The band gaps of crystals that contain fluorine

The table below lists the band gaps of 9 crystals that contain fluorine, which I calculated with G0W0@PBE in ABINIT 10.8.3. These values rest on structures that had already been relaxed, using LDA rather than the present method. The mean atomic mass is taken from the formula, so it is not a calculated result like the rest of the table.

```
crystal	structure	mean atomic mass (u)	band gap (eV)
CaF2	fluorite	26.02	11.0
SrF2	fluorite	41.87	10.5
RbF	rock salt	52.23	9.3
MgZnF4	Cmmm	27.61	9.1
SrClF	P4/nmm	47.36	8.8
PbF2	fluorite	81.73	6.4
CdF2	fluorite	50.14	5.8
PbClF	P4/nmm	87.22	5.1
SnF2	fluorite	52.24	4.9
```

If I compare two crystals from the table, the one with the larger band gap more often than not has the lower mean atomic mass. Compare RbF and SrClF. The band gap is 9.3 eV for RbF and 8.8 eV for SrClF, the mean atomic mass 52.23 u and 47.36 u. Here the crystal with the larger band gap has the higher mean atomic mass, contrary to the trend.